Computed transverse speed of sound, effective hole mass and bulk modulus of crystals of space group I-4m2

Calculated values of the transverse speed of sound, effective hole mass and bulk modulus are reported for 12 crystals of space group I-4m2. All calculations were performed with GPAW at the PBEsol level.

```
crystal     transverse speed of sound (km/s)  hole mass (mₑ)  bulk modulus (GPa)
CsAlF4                                 1.413             5.0               17.14
Mg3TeSe2                               1.963             0.7               43.64
MgScSe2I                               1.782             1.2               43.83
AlGa2Sb3                               2.443             0.1               53.49
MgZn2Se3                               2.205             0.3               58.91
Al2InSbAs2                             2.616             0.1               60.35
Zn2HgSe2S                              1.938             0.1               64.13
SiGe                                   3.772             0.1               81.74
Lu2VPO8                                3.091             8.3              149.49
ZrGeO4                                 3.330             5.2              183.87
TiSi2C3                                4.851             0.7              200.11
YTaSi2O8                               4.154             2.4              215.85
```

The highest transverse speed of sound is found for TiSi2C3 (4.851 km/s), the lowest for CsAlF4 (1.413 km/s). As a general tendency, crystals whose transverse speed of sound is higher also have a higher bulk modulus. This tendency is not followed by AlGa2Sb3 and Zn2HgSe2S. Although the transverse speed of sound of AlGa2Sb3 is higher (2.443 km/s against 1.938 km/s), its bulk modulus of 53.49 GPa is lower than the 64.13 GPa of Zn2HgSe2S. When the crystals are divided according to whether they contain silicon, mean transverse speeds of sound of 4.259 km/s (for the 3 that do) and 2.309 km/s (for the others) are obtained.